The table gives minimum direct gap and electron affinity for 11 films with (11-20) faces, calculated with HSEsol in VASP 6.6.1. All calculations use structures relaxed with PBEsol.

| crystal | crystal structure | film | minimum direct gap (eV) | electron affinity (eV) |
|---|---|---|---|---|
| CdPbTeSe(11-20) | P3m1 | 9.2 Å | 2.205 | 3.3 |
| LuCuIN(11-20) | P3m1 | 3.7 Å | 2.792 | 2.2 |
| ScCuS2(11-20) | P3m1 | 5.6 Å | 2.121 | 3.7 |
| Al3In2As2P3(11-20) | R3m | 8.1 Å | 2.249 | 4.0 |
| Ga3SbAsP(11-20) | P3m1 | 6.1 Å | 0.896 | 4.7 |
| GaInSb2(11-20) | P3m1 | 6.7 Å | 1.483 | 4.4 |
| Al2InAsP2(11-20) | P3m1 | 4.0 Å | 2.831 | 3.5 |
| Hg2SeS(11-20) | P3m1 | 6.4 Å | 1.986 | 4.3 |
| Al2CO(11-20) | P-6m2 | 5.2 Å | 3.434 | 2.7 |
| CuScO2(11-20) | – | 10 Å, Sc at the surface | 3.644 | 1.4 |
| GaIn2As3(11-20) | P3m1 | 6.3 Å | 1.288 | 4.5 |

Minimum direct gap ranges from 0.896 eV for Ga3SbAsP(11-20) to 3.644 eV for CuScO2(11-20). Broadly, electron affinity falls as minimum direct gap rises.

An exception is Al3In2As2P3(11-20). Its minimum direct gap, 2.249 eV, is larger than that of CdPbTeSe(11-20), 2.205 eV, but its electron affinity, 4.0 eV, is larger than the 3.3 eV of CdPbTeSe(11-20). Averaged over the 3 crystals that contain gallium, the minimum direct gap is 1.222 eV, against 2.658 eV for the rest.